The following values of mean nearest-neighbour distance and work function were calculated for 10 films that contain copper with PBE, using GPAW.

```
crystal          crystal structure                     film  mean nearest-neighbour distance (Å)  work function (eV)
InCu2Au2Sn(001)                  –  13 Å, In at the surface                                2.751               4.213
CuAu(110)                        –  10 Å, Au at the surface                                2.719               4.774
Ga2Cu5Au3(110)                   –  10 Å, Ga at the surface                                2.699               4.362
Al3Cu5Bi2(110)                   –  10 Å, Bi at the surface                                2.591               3.519
CuSn(10-10)              NiAs type                    7.3 Å                                2.582               4.192
Al3InCu2(110)                 Fmm2                    6.5 Å                                2.574               4.369
ScCu3(100)                  I4/mmm                    3.9 Å                                2.561               3.376
TiCu(11-20)                      –   8 Å, Ti at the surface                                2.487               3.189
AlCuRu(110)                      –   8 Å, Ru at the surface                                2.439               4.812
YCoCuP2(100)                 I-4m2                    3.9 Å                                2.306               4.518
```

Of the crystals listed, InCu2Au2Sn(001) has the largest mean nearest-neighbour distance (2.751 Å) and YCoCuP2(100) the smallest mean nearest-neighbour distance (2.306 Å). Within this set, the mean nearest-neighbour distance does not follow the work function in any clear way.